Crystals that contain titanium: densities of states near the Fermi level

With VASP 6.6.1, the densities of states near the Fermi level were computed at the PBE level for 13 crystals that contain titanium, which are collected in the following table. Relaxed structures from LDA served as input for the calculations reported here. The mean atomic mass is not a calculated result but follows directly from the chemical formula.

```
crystal,DOS within 0.2 eV of the Fermi level (states/eV per atom),mean atomic mass (u)
TiVSi4 (Amm2),0.49,35.19
Hf2Ti7 (Amm2),0.91,76.89
HfTi3Si4 (Pmmm),0.53,54.30
BaLaTi2O6 (Fm-3m),0.25,46.80
TiTaW2Si4 (Pmm2),0.40,88.60
TiTaSi2 (Cmmm),0.51,71.25
Ti3Nb3C4 (P3m1),0.61,47.04
TiTaSi4 (Amm2),0.42,56.86
ZrTi3Si4 (Pmmm),0.55,43.40
TiTaNbC3 (I4mm),0.32,59.63
TiWC2 (R-3m),0.30,63.93
TiSi2 (Fddd),0.36,34.68
TiWSi4 (C2/m),0.31,57.34
```

From these values, no systematic dependence of the mean atomic mass on the density of states near the Fermi level can be identified. At the upper end of the range of density of states near the Fermi level lies Hf2Ti7 with 0.91 states/eV per atom. At the lower end lies BaLaTi2O6 with 0.25 states/eV per atom.